We calculate the formation energy and volume per atom of 10 crystals that contain zirconium with SevenNet-0+D3(BJ), using SevenNet 0.13.0, and collect the values in the table below.

```
crystal,formation energy (eV/atom),volume per atom (Å³)
ZrTiCl8 (P2),-1.84,25.57
ZrS2 (CdI2 type),-1.61,21.70
Ba3SrZr4O12 (Im-3m),-3.34,15.01
SrZr2Nb2Pb2O12 (R-3m),-2.61,14.45
Ba2ZrTiO6 (Pmm2),-3.28,14.23
ZrTi2Pb3O9 (Cmmm),-2.41,13.14
ZrTiO4 (P2/c),-3.21,13.11
Sc2ZrGeO7 (Cmc2_1),-2.88,11.87
ZrHfO4 (Pc),-3.54,11.30
ZrHfO4 (Pmmn),-3.51,11.24
```

The largest volume per atom belongs to ZrTiCl8 (25.57 Å³), the smallest to ZrHfO4 (Pmmn) (11.24 Å³). The table shows a tendency for the formation energy to increase along with the volume per atom. Counter to this tendency, the formation energy of Ba3SrZr4O12 (-3.34 eV/atom) is lower than that of ZrTi2Pb3O9 (-2.41 eV/atom), even though the volume per atom of Ba3SrZr4O12 is larger (15.01 Å³ vs 13.14 Å³). Likewise, Ba2ZrTiO6 reaches a larger volume per atom than Sc2ZrGeO7, 14.23 Å³ compared with 11.87 Å³, while its formation energy is lower, with -3.28 eV/atom for Ba2ZrTiO6 and -2.88 eV/atom for Sc2ZrGeO7. For ZrTi2Pb3O9 and ZrTiO4, the formation energy differs clearly (-2.41 eV/atom and -3.21 eV/atom), although the volume per atom is nearly the same (13.14 Å³ and 13.11 Å³).